The quasiparticle mass enhancement and maximum instantaneous d-shell moment of crystals of two elements

With PBEsol+DMFT in w2dynamics, the quasiparticle mass enhancement and maximum instantaneous d-shell moment were calculated for 16 crystals of two elements. The results are listed in the table. The crystal structures were relaxed beforehand with r2SCAN. This is a different method. The DMFT results are for the paramagnetic state at 600 K.

```
crystal              mass enhancement  max. instantaneous moment of a d shell (μB)
MnFe (P4/mmm)                   1.819                                         2.14
RuSn2 (I4/mcm)                  1.135                                         1.46
Ti3Si2 (P4/mbm)                 1.182                                         1.65
VIr (Cmmm)                      1.337                                         1.84
Co2B (antifluorite)             1.635                                         1.48
Rh2Ru (Immm)                    1.211                                         1.63
VRu3 (Cu3Au type)               1.226                                         1.84
Ta2Ru (I4/mmm)                  1.128                                         1.52
Ti3In (Cu3Au type)              1.322                                         1.70
RhW (P4/mmm)                    1.041                                         1.27
TiPt (CsCl type)                1.203                                         1.61
V7Ru (I4/mmm)                   1.285                                         1.91
TiAl3 (Pmmm)                    1.136                                         1.66
TiO (P-62m)                     1.215                                         1.48
TiAg3 (P6_3/mmc)                1.743                                         1.89
VIr (P4/mmm)                    1.274                                         1.87
```

- In most cases, a larger maximum instantaneous d-shell moment goes with a larger quasiparticle mass enhancement. Exceptions may occur.
- Against this tendency, the quasiparticle mass enhancement of TiAl3 (1.136) is smaller than that of Co2B (1.635), although TiAl3 has a larger maximum instantaneous d-shell moment (1.66 μB against 1.48 μB).
- Nearly equal maximum instantaneous d-shell moment does not mean equal quasiparticle mass enhancement here. RuSn2 has 1.46 μB and 1.135. Co2B has 1.48 μB and 1.635.
- The quasiparticle mass enhancement ranges from 1.041 for RhW to 1.819 for MnFe.